The density and lattice parameter a reported here for 7 crystals of space group P3m1 that contain bismuth are calculated values. They were obtained with VASP 6.6.1, using rSCAN. The mean atomic mass is given for reference and is derived from the chemical formula alone.

| crystal | mean atomic mass (u) | density (g/cm³) | a (Å) |
|---|---|---|---|
| AlInBi2 | 140 | 6.5 | 4.6361 |
| InCuSnBi | 127 | 8.3 | 4.4997 |
| CuAuSnBi | 147 | 10.9 | 4.3949 |
| CuAgSnBi | 125 | 9.2 | 4.3472 |
| LaBiTe2F2 | 107 | 6.5 | 4.2866 |
| NiCuSnBi | 112 | 9.8 | 4.1332 |
| CoCuSnBi | 113 | 10.0 | 4.0808 |

Where the mean atomic mass is higher, the lattice parameter a is mostly larger too. One deviation from the trend is found when CoCuSnBi is compared with LaBiTe2F2: with a higher mean atomic mass (113 u against 107 u), CoCuSnBi nevertheless has a lattice parameter a that is smaller (4.0808 Å against 4.2866 Å). The lattice parameter a is largest for AlInBi2 (4.6361 Å) and smallest for CoCuSnBi (4.0808 Å).